### Worked example: elastic constant C12, refractive index, elastic constant C33 and elastic constant C13 of crystals of space group P3m1

The table below lists the elastic constant C12, refractive index, elastic constant C33 and elastic constant C13 of 8 crystals of space group P3m1, all calculated with PBEsol in VASP.

```
crystal     C12 (GPa)  long-wavelength refractive index  C33 (GPa)  C13 (GPa)
CsTiTlBr6          12                             2.205       13.1          2
Ca2PI              20                             2.321       71.1         21
Mg6TeSe3S2         40                             2.183       76.5         34
MgZn2Cd3S6         52                             2.414      116.3         46
MgZn2CdS4          54                             2.352      120.5         47
Zn3BeSeS3          56                             2.460      161.7         45
ZnSiCS             74                             2.796      330.9         59
ScGaN2            119                             2.570      196.0        119
```

The refractive index ranges from 2.183 for Mg6TeSe3S2 up to 2.796 for ZnSiCS. The elastic constant C33 and the refractive index tend to rise together: where the elastic constant C33 is higher, the refractive index is usually higher too. Mg6TeSe3S2 and CsTiTlBr6 go against this tendency. Mg6TeSe3S2 has the higher elastic constant C33 (76.5 GPa against 13.1 GPa), yet its refractive index is lower: 2.183 against 2.205. Taking the 4 crystals that contain zinc as one group, we find a mean refractive index of 2.506, and for all other crystals 2.320.